This table contains 10 crystals of space group P6_3/mmc and their density and volume per atom, each calculated with PBE in the unnamed plane-wave code. With PBE, volumes tend to come out slightly too large, and densities correspondingly slightly too small.

```json
[
  {"crystal": "K3TaO3", "density (g/cm³)": 3.3, "volume per atom (Å³)": 24.64},
  {"crystal": "Ba", "density (g/cm³)": 3.6, "volume per atom (Å³)": 64.11},
  {"crystal": "CsB3", "density (g/cm³)": 4.0, "volume per atom (Å³)": 17.32},
  {"crystal": "As3P", "density (g/cm³)": 5.8, "volume per atom (Å³)": 18.16},
  {"crystal": "KAlPb3", "density (g/cm³)": 7.0, "volume per atom (Å³)": 32.76},
  {"crystal": "AuSi3", "density (g/cm³)": 7.2, "volume per atom (Å³)": 16.31},
  {"crystal": "Ti3W", "density (g/cm³)": 8.1, "volume per atom (Å³)": 16.87},
  {"crystal": "Nb3Sn", "density (g/cm³)": 8.7, "volume per atom (Å³)": 19.02},
  {"crystal": "Ti3W2", "density (g/cm³)": 10.2, "volume per atom (Å³)": 16.72},
  {"crystal": "Ir4Ru", "density (g/cm³)": 20.1, "volume per atom (Å³)": 14.39}
]
```

Where the density is higher, the volume per atom is usually smaller. KAlPb3 and CsB3 run against this tendency: KAlPb3 has the higher density (7.0 g/cm³ against 4.0 g/cm³), yet its volume per atom is larger (32.76 Å³ against 17.32 Å³). For KAlPb3 the volume per atom is the larger, yet the density is also the higher. This is explained by the mean atomic mass: 137.54 u for KAlPb3, compared with 41.34 u for CsB3. At 64.11 Å³, the volume per atom of Ba is the largest in the set. That of Ir4Ru, 14.39 Å³, is the smallest.